**Results for crystals of two elements: formation energy, volume per atom and density of states near the Fermi level**

The table lists the formation energy, volume per atom and density of states near the Fermi level of 9 crystals of two elements, calculated with optB88-vdW in SIESTA 5.4.2. No calculation was needed for the mean atomic mass, which followed from the formula.

| crystal | structure | formation energy (eV/atom) | mean atomic mass (u) | volume per atom (Å³) | DOS within 0.2 eV of the Fermi level (states/eV per atom) |
|---|---|---|---|---|---|
| Ag3Sn | Imm2 | 0.050 | 111 | 19.71 | 0.3 |
| Si3C | Fmm2 | 0.251 | 24 | 16.07 | 0.1 |
| IrO2 | I4_1/amd | −0.822 | 75 | 12.29 | 0.6 |
| MoP | WC type | −0.618 | 63 | 14.82 | 0.4 |
| IrTe2 | C2/m | −0.091 | 149 | 25.57 | 0.2 |
| SrGe2 | I4/mmm | −0.352 | 78 | 29.55 | 0.5 |
| Pt2B | Pnnm | −0.249 | 134 | 13.44 | 0.2 |
| BaN2 | C2/c | −0.978 | 55 | 18.48 | 0.5 |
| MgPb3 | P-6m2 | −0.011 | 161 | 30.21 | 0.5 |

In general, the density of states near the Fermi level was lower where the formation energy was higher. Against this, MgPb3 had a higher formation energy than MoP (−0.011 eV/atom and −0.618 eV/atom), while its density of states near the Fermi level was higher (0.5 states/eV per atom and 0.4 states/eV per atom). Across the table, the density of states near the Fermi level ranged from 0.1 states/eV per atom for Si3C to 0.6 states/eV per atom for IrO2.